This table holds mean nearest-neighbour distance, density and minimum direct gap of 15 crystals of space group R3. Each value is a PBE result from VASP 6.6.1.

| crystal | mean nearest-neighbour distance (Å) | density (g/cm³) | minimum direct gap (eV) |
|---|---|---|---|
| LaLuAl2O6 | 1.99 | 7.1 | 5.12 |
| La2ScInO6 | 2.18 | 6.2 | 4.10 |
| LuAl2BiO6 | 1.99 | 8.2 | 3.07 |
| YScAlBiO6 | 2.05 | 6.1 | 2.66 |
| LiNbMoO6 | 1.86 | 4.4 | 2.60 |
| ZrHfCd2O6 | 2.12 | 7.2 | 2.56 |
| HfZnCdGeO6 | 1.99 | 7.7 | 2.32 |
| ScAl2GaS6 | 2.41 | 3.2 | 1.93 |
| Li2GeTeO6 | 1.93 | 5.3 | 1.86 |
| Ti2CdGeO6 | 1.97 | 5.0 | 1.82 |
| BaCdSn2O6 | 2.17 | 6.4 | 1.44 |
| Na2Ta2S3O3 | 2.21 | 5.5 | 1.34 |
| Sc2AlGaSe6 | 2.60 | 4.6 | 1.27 |
| InB2P3 | 2.08 | 3.9 | 0.67 |
| Os4Si3Ge | 2.40 | 13.5 | 0.51 |

In this table, density and minimum direct gap show no clear relation. The density of LaLuAl2O6 (7.1 g/cm³) hardly differs from that of ZrHfCd2O6 (7.2 g/cm³). Their minimum direct gap, at 5.12 eV and 2.56 eV, differs a good deal.

Averaged over the 4 crystals that contain germanium, the density comes to 7.9 g/cm³. Over the others it comes to 5.7 g/cm³. Os4Si3Ge has the highest density in the table, 13.5 g/cm³. ScAl2GaS6 has the lowest, 3.2 g/cm³.

Not all of these crystals need be possible to make, and such calculations do not settle it. Some exist only on paper.